# Computed longitudinal speed of sound, formation energy, bulk modulus and volume per atom of crystals that contain phosphorus

This page collects the longitudinal speed of sound, formation energy, bulk modulus and volume per atom of 8 crystals that contain phosphorus, as calculated with PET-OMat-S in UPET.

\begin{tabular}{lrrrrr}
\hline
crystal & structure & longitudinal speed of sound (km/s) & formation energy (eV/atom) & bulk modulus (GPa) & volume per atom (Å³) \\
\hline
Al2GaAsP2 & Imm2 & 6.4 & -0.51 & 74 & 21.75 \\
Al2AsP & Pmn2\_1 & 6.7 & -0.55 & 74 & 22.15 \\
InBPN & P3m1 & 6.3 & -0.16 & 122 & 14.12 \\
VCrP2 & P-3m1 & 8.1 & -0.68 & 176 & 12.76 \\
PtP2 & Pa-3 & 6.0 & -0.70 & 165 & 15.81 \\
Mg2SiGeP4 & I-4 & 6.5 & -0.38 & 67 & 21.89 \\
TaNbP2 & Cm & 6.3 & -0.96 & 195 & 16.06 \\
Y2PN & P4/mmm & 6.5 & -1.40 & 108 & 19.08 \\
\hline
\end{tabular}

Crystals with a higher bulk modulus mostly show a smaller volume per atom, with some exceptions. Comparing TaNbP2 and InBPN shows an exception. The bulk modulus is higher for TaNbP2 (195 GPa) than for InBPN (122 GPa). The volume per atom, however, is larger for TaNbP2 (16.06 Å³) than for InBPN (14.12 Å³). TaNbP2 has the highest bulk modulus in the table, at 195 GPa, while Mg2SiGeP4 has the lowest bulk modulus, at 67 GPa.